**Crystals of space group P3m1 compared by Debye temperature, formation energy, volume per atom and effective hole mass**

Calculations with PBEsol in the unnamed plane-wave code give the Debye temperature, formation energy, volume per atom and effective hole mass of 12 crystals of space group P3m1, collected in the table below.

| crystal | elastic Debye temperature (K) | formation energy (eV/atom) | volume per atom (Å³) | hole mass (mₑ) |
|---|---|---|---|---|
| ScAl2InN4 | 541.03 | -1.075 | 12.594 | 0.58 |
| SiPbC2 | 476.14 | 0.855 | 14.001 | 0.32 |
| GaInN2 | 460.42 | -0.217 | 13.392 | 0.14 |
| MgZn2O3 | 437.93 | -1.866 | 11.815 | 0.78 |
| Ga2AsP | 377.68 | -0.345 | 21.335 | 0.16 |
| YGaN2 | 363.63 | -0.900 | 14.619 | 3.70 |
| MgGeAsN | 357.09 | -0.356 | 17.892 | 0.18 |
| Al2InAs2P | 345.24 | -0.370 | 23.660 | 0.21 |
| AgGaS2 | 274.69 | -0.422 | 18.355 | 0.53 |
| Zn3HgSeS3 | 263.38 | -0.606 | 21.423 | 0.31 |
| MgZn3Te2Se2 | 225.88 | -0.589 | 26.182 | 0.27 |
| MgCd5Te4Se2 | 165.26 | -0.502 | 31.949 | 0.21 |

ScAl2InN4 tops the list for Debye temperature with 541.03 K, while MgCd5Te4Se2 comes last with 165.26 K. By and large, the larger the volume per atom, the lower the Debye temperature.

Not every pair fits. With a volume per atom of 14.001 Å³, SiPbC2 is ahead of MgZn2O3 at 11.815 Å³, but its Debye temperature of 476.14 K is higher than the 437.93 K of MgZn2O3. A further case is Ga2AsP set beside MgGeAsN. Here the larger volume per atom belongs to Ga2AsP, 21.335 Å³ against 17.892 Å³, yet Ga2AsP comes out with a Debye temperature of 377.68 K, which is higher than the 357.09 K of MgGeAsN. On average, the Debye temperature comes to 218.17 K for the 3 crystals that contain selenium, and to 403.76 K for the rest.